## Point defects in crystals that contain oxygen: calculated defect formation energy, outward shift of the neighbours and maximum shift of a host atom

For 12 point defects in crystals that contain oxygen, the defect formation energy, outward shift of the neighbours and maximum shift of a host atom given below were computed with the unnamed plane-wave code at the PBEsol level.

| crystal | crystal structure | defect | defect formation energy (eV) | mean outward shift of neighbours (Å) | max. shift of a host atom (Å) |
|---|---|---|---|---|---|
| Cu3AgO2 | R-3m | Ag vacancy, cell of 23 atoms | 0.443 | -0.23 | 0.226 |
| PbSb2S3O3 | Cm | Pb-on-Sb antisite, cell of 27 atoms | 2.106 | 0.18 | 0.274 |
| SrTiO3 | P6_3/mmc | Sr vacancy (9-fold site), cell of 29 atoms | 9.085 | 0.02 | 0.169 |
| ZnSiO3 | Cm | Si-on-Zn antisite (site 2 of 2), cell of 30 atoms | -1.262 | -0.14 | 1.092 |
| Sr3Ir2O7 | Ccce | O vacancy (site 1 of 3), cell of 47 atoms | 3.838 | -0.32 | 0.316 |
| Ti3VO8 | Cmmm | O vacancy (site 2 of 3), cell of 23 atoms | 4.372 | 0.32 | 0.366 |
| LiAl5O8 | Pmna | O vacancy (site 2 of 3), cell of 27 atoms | 6.659 | -0.03 | 0.159 |
| Na2Cu2TeO6 | C2/m | Na-on-Cu antisite, cell of 33 atoms | -1.588 | 0.23 | 0.299 |
| MgTaNbO6 | P-42_1m | Mg-on-Ta antisite, cell of 36 atoms | 8.463 | 0.07 | 0.163 |
| Cs3NbO8 | I-42m | Cs vacancy (12-fold site), cell of 47 atoms | 3.767 | 0.09 | 0.311 |
| Ti3NbO8 | Cmmm | O vacancy (site 3 of 3), cell of 23 atoms | 5.373 | 0.34 | 0.416 |
| BaY2O4 | spinel | Ba vacancy, cell of 27 atoms | 8.799 | 0.09 | 0.099 |

The largest outward shift of the neighbours in the table, 0.34 Å, belongs to the O vacancy in Ti3NbO8, and the smallest, -0.32 Å, to the O vacancy in Sr3Ir2O7. No consistent trend connects the outward shift of the neighbours with the maximum shift of a host atom in the present data. The mean outward shift of the neighbours is 0.23 Å for the 3 crystals that contain titanium and -0.01 Å for all others. Defect energies are reported for neutral defects, with atoms exchanged against the pure elements.